### Calculated band gap and maximum atomic spin moment of crystals of space group C2/m

Calculations with revTPSS in VASP provided the band gap and maximum atomic spin moment of 6 crystals of space group C2/m, which are listed in the table below. All calculations start from structures relaxed beforehand with r2SCAN. The mean atomic mass in the table is not a calculated result but follows directly from the chemical formula.

```
crystal    band gap (eV)  max. spin moment of an atom (μB)  mean atomic mass (u)
MnH4Cl2O2            2.2                             4.464                 17.99
MnH4Br2O2            2.1                             4.450                 27.86
RbCr5S8              0.6                             2.971                 42.99
LiVPO5               0.5                             1.003                 21.11
Ca2PtRhO6            0.0                             0.556                 47.41
HfV3O8               0.0                             1.068                 38.28
```

- With 4.464 μB, the maximum atomic spin moment of MnH4Cl2O2 is the largest in the table. That of Ca2PtRhO6, 0.556 μB, is the smallest.
- The maximum atomic spin moment and the band gap tend to rise together: where the maximum atomic spin moment is larger, the band gap is mostly larger too.
- HfV3O8 and LiVPO5 run against this tendency. HfV3O8 has the larger maximum atomic spin moment of the two (1.068 μB and 1.003 μB), while its band gap is smaller (0.0 eV and 0.5 eV).

The calculations say nothing about whether these crystals can all be made. Some of them exist only on paper.